For 11 crystals of space group P4/mmm, the density, bulk modulus and elastic constant C13 were calculated with PET-OMat-S in UPET. The results are given below.

<table>
<tr><th>crystal</th><th>density (g/cm³)</th><th>bulk modulus (GPa)</th><th>C13 (GPa)</th></tr>
<tr><td>Al6CuPt</td><td>5.80</td><td>98.65</td><td>64.0</td></tr>
<tr><td>Mg3CdTe3Se</td><td>5.16</td><td>52.19</td><td>29.2</td></tr>
<tr><td>InNiAu2</td><td>13.96</td><td>126.43</td><td>115.2</td></tr>
<tr><td>Al2SbAs</td><td>4.87</td><td>59.71</td><td>23.0</td></tr>
<tr><td>TaAl2Rh</td><td>9.11</td><td>169.18</td><td>121.8</td></tr>
<tr><td>YGaN2</td><td>6.03</td><td>146.09</td><td>82.3</td></tr>
<tr><td>Fe5Co4Ni</td><td>8.30</td><td>168.15</td><td>156.0</td></tr>
<tr><td>BaNa2BrN</td><td>3.56</td><td>27.93</td><td>12.4</td></tr>
<tr><td>SrHfBi6</td><td>10.30</td><td>47.86</td><td>44.9</td></tr>
<tr><td>Y2InPdSn4</td><td>7.52</td><td>64.74</td><td>50.2</td></tr>
<tr><td>Ba2VBiO6</td><td>6.81</td><td>112.55</td><td>51.8</td></tr>
</table>

Of the crystals in the table, InNiAu2 has the highest density, at 13.96 g/cm³, and BaNa2BrN has the lowest density, at 3.56 g/cm³. Ranked by density, the crystals largely follow the same ranking in elastic constant C13, but the match is not exact. Compare SrHfBi6 and YGaN2: the density is 10.30 g/cm³ for SrHfBi6 and 6.03 g/cm³ for YGaN2, so SrHfBi6 has the higher density. Its elastic constant C13 is nevertheless lower, at 44.9 GPa against 82.3 GPa.